# Elastic constant C12, lattice parameter a and shear modulus computed for crystals of space group P-6m2 that contain selenium

Values of elastic constant C12, lattice parameter a and shear modulus for 13 crystals of space group P-6m2 that contain selenium follow. They were calculated with rVV10 in the unnamed plane-wave code.

```
crystal     C12 (GPa)  a (Å)  shear modulus (GPa)
NbSbSe4            37  3.628                 9.26
NbFeTe2Se2         37  3.580                12.57
GaTlSeS            21  3.926                13.77
GaInSeS            24  3.877                15.95
TiMo3Se8           45  3.397                26.07
NbWSe4             43  3.427                26.86
MoTeSe             35  3.474                28.94
WMoTe2Se2          34  3.468                30.04
NbW3Se8            41  3.389                30.20
WMo3Se8            40  3.355                31.59
WMoSe4             40  3.354                32.36
W3MoSe8            39  3.353                33.14
WMoSe2S2           47  3.279                34.94
```

The lattice parameter a ranges from 3.279 Å for WMoSe2S2 to 3.926 Å for GaTlSeS. Where the lattice parameter a is larger, the shear modulus is mostly lower.

GaTlSeS is an exception: its lattice parameter a is larger than that of NbSbSe4 (3.926 Å against 3.628 Å), yet its shear modulus is higher (13.77 GPa against 9.26 GPa). Averaged over the 7 crystals that contain tungsten, the lattice parameter a is 3.375 Å. Over the others it is 3.647 Å.